Using PBE in VASP, we calculated the formation energy and lattice parameter a of 10 crystals of space group Pmc2_1 that contain antimony, and the results are listed below. Mean atomic mass needs no calculation of the crystal. It is fixed by the formula.

```
crystal	mean atomic mass (u)	formation energy (eV/atom)	a (Å)
GaInSb2	107	-0.120	4.525
CaCoSb	74	-0.475	4.495
GaAlSb2	85	-0.144	4.397
AgSbO2	65	-0.776	4.373
HfFeSb	119	-0.332	4.299
Ga2SbAs	84	-0.221	4.223
Al2SbAs	63	-0.298	4.221
Ga2SbP	73	-0.232	4.126
Fe3CuSbP	64	0.041	3.663
AlGaSbN	58	-0.193	3.294
```

Crystals with a higher mean atomic mass tend to have a larger lattice parameter a as well, though there are exceptions. Exceptions exist. Take HfFeSb: its mean atomic mass, 119 u, is higher than that of CaCoSb, 74 u. Yet its lattice parameter a, 4.299 Å, is smaller than that of CaCoSb, 4.495 Å. For lattice parameter a, the extremes are GaInSb2 (4.525 Å), with the largest value, and AlGaSbN (3.294 Å), with the smallest value.